I calculated the outward shift of the neighbours, defect formation energy and maximum shift of a host atom of 7 point defects in crystals that contain tin with PET-MAD-S 1.6, using UPET, and put the results in the table below.

```
crystal     crystal structure                                                defect  mean outward shift of neighbours (Å)  defect formation energy (eV)  max. shift of a host atom (Å)
InAg6Sn                P4/mmm  Ag vacancy (next to 8 Ag and 4 Sn), cell of 31 atoms                                 -0.04                          0.42                            0.1
Al3Sn                  I4/mmm                          Sn vacancy, cell of 31 atoms                                 -0.18                          0.76                            0.8
SnPbSeS                   R3m                          Se vacancy, cell of 27 atoms                                 -0.12                          2.09                            0.5
Si5GeSnPb                  Cm                          Sn vacancy, cell of 31 atoms                                 -0.48                          1.71                            1.3
SiGe6Sn                  P3m1            Ge vacancy (site 2 of 6), cell of 31 atoms                                 -0.28                          2.66                            0.3
Si2Ge3Sn                 P3m1     Ge-on-Si antisite (site 2 of 2), cell of 24 atoms                                  0.04                         -0.09                            0.0
Sn2Pb3SeS4                 Cm            Pb vacancy (site 3 of 3), cell of 29 atoms                                  0.17                          1.17                            0.2
```

The outward shift of the neighbours and the maximum shift of a host atom run against each other fairly well: a larger outward shift of the neighbours mostly means a smaller maximum shift of a host atom, with some exceptions. It doesn't hold for every pair. For the Sn vacancy in Al3Sn I get an outward shift of the neighbours of -0.18 Å and a maximum shift of a host atom of 0.8 Å, for the Ge vacancy in SiGe6Sn an outward shift of the neighbours of -0.28 Å and a maximum shift of a host atom of 0.3 Å, so the Sn vacancy in Al3Sn has the larger outward shift of the neighbours but its maximum shift of a host atom is larger. The maximum shift of a host atom ranges from 0.0 Å for the Ge-on-Si antisite in Si2Ge3Sn up to 1.3 Å for the Sn vacancy in Si5GeSnPb. The defect energies are for neutral defects, with atoms exchanged with the pure elements.